**Point defects in crystals that contain lithium: distance to the site's neighbours and change in volume per atom**

The table below gives the distance to the site's neighbours and change in volume per atom of 10 point defects in crystals that contain lithium, calculated with PW91 in SIESTA 5.4.2.

```
crystal     crystal structure                                             defect  mean distance to neighbours (Å)  change in volume (%)
LiCo2S2O2                  Cm                                              25% P                           2.2691                  8.05
Li2ZnCdP2                 R3m                                           14.3% Bi                           3.0040                  2.53
Li                        bcc                         La-doped, cell of 54 atoms                           3.2490                  2.10
LiHgP                     R3m    12.5% Se, +3% biaxial strain in the (111) plane                           2.8347                  1.26
Li2AlAg                 F-43m                         Zn-doped, cell of 32 atoms                           2.7107                 −0.46
BaNaLi4Si2               Pmm2                                           6.25% Ga                           2.6694                 −0.69
Li3Ag5                   P3m1                                              5% Zn                           2.8738                 −0.70
Li7Pb2                   Cmmm                         Sb-doped, cell of 36 atoms                           3.1093                 −1.11
LiAl                    Fd-3m                                           6.25% Zn                           2.6732                 −1.45
LiAlH4                   Cmm2  6.25% O, +0.75% biaxial strain in the (110) plane                           1.7639                 −4.42
```

The largest distance to the site's neighbours in the table belongs to La-doped Li, at 3.2490 Å, and the smallest to LiAlH4 with 6.25% O, at 1.7639 Å. In this table the change in volume per atom and the distance to the site's neighbours show no clear relation. Averaged over the 3 crystals that contain aluminium, the distance to the site's neighbours is 2.3826 Å. For the others the mean is 2.8585 Å.